## Results for crystals that contain nitrogen: band gap and effective electron mass

Runs with PBE in SIESTA 5.4.2 give the band gap and effective electron mass of 9 crystals that contain nitrogen shown below. The geometries are those relaxed beforehand with LDA. The mean atomic mass is not a calculated result. It follows from the formula.

| crystal | structure | band gap (eV) | electron mass (mₑ) | mean atomic mass (u) |
|---|---|---|---|---|
| ZrSi5N8 | Pm | 2.64 | 1.164 | 24.55 |
| ScAl2GaN4 | P3m1 | 2.92 | 0.883 | 28.08 |
| HfSi4GeN8 | Pm | 2.90 | 0.893 | 33.97 |
| SiGeSnN4 | P2_1/m | 1.94 | 0.295 | 39.35 |
| YSc3InN5 | Cm | 0.69 | 0.368 | 40.86 |
| ScGaInN3 | C2/m | 1.51 | 0.192 | 45.25 |
| Ga2In2N3F3 | R3 | 0.94 | 0.186 | 46.81 |
| YScInN3 | C2/m | 0.96 | 0.297 | 48.45 |
| Y3In5N8 | Cmm2 | 1.23 | 0.171 | 59.55 |

The effective electron mass is largest for ZrSi5N8, at 1.164 mₑ, and smallest for Y3In5N8, at 0.171 mₑ. Across the table, mean atomic masses and effective electron masses mostly move in opposite directions. Exceptions exist, among them YScInN3 and ScGaInN3. The mean atomic mass of YScInN3 is higher (48.45 u versus 45.25 u), while its effective electron mass is larger (0.297 mₑ versus 0.192 mₑ).

With PBE, calculated band gaps tend to fall below measured values.